Computed elastic constant C12, band gap and transverse speed of sound across crystals of space group R3m

For 8 crystals of space group R3m, the elastic constant C12, band gap and transverse speed of sound were calculated with PBEsol, using Quantum ESPRESSO 7.5, and the results are collected in the table.

```
crystal   C12 (GPa)  band gap (eV)  transverse speed of sound (km/s)
Y2ScInN4      108.6          0.775                              4.14
MgCdO2         78.5          0.726                              2.37
GaHgSbTe       29.9          0.000                              1.74
ScInS2         29.0          0.000                              2.62
CsClO3         12.3          5.187                              1.51
Tl3BiSe3       14.2          0.621                              1.01
MgScGaO4      137.5          3.254                              3.98
ZnCdTeSe       34.1          0.000                              1.76
```

In most pairs of crystals, the one with the higher transverse speed of sound also has the higher elastic constant C12. The transverse speed of sound of ScInS2 is higher than that of ZnCdTeSe, 2.62 km/s compared with 1.76 km/s, and still its elastic constant C12 is lower: 29.0 GPa for ScInS2, 34.1 GPa for ZnCdTeSe.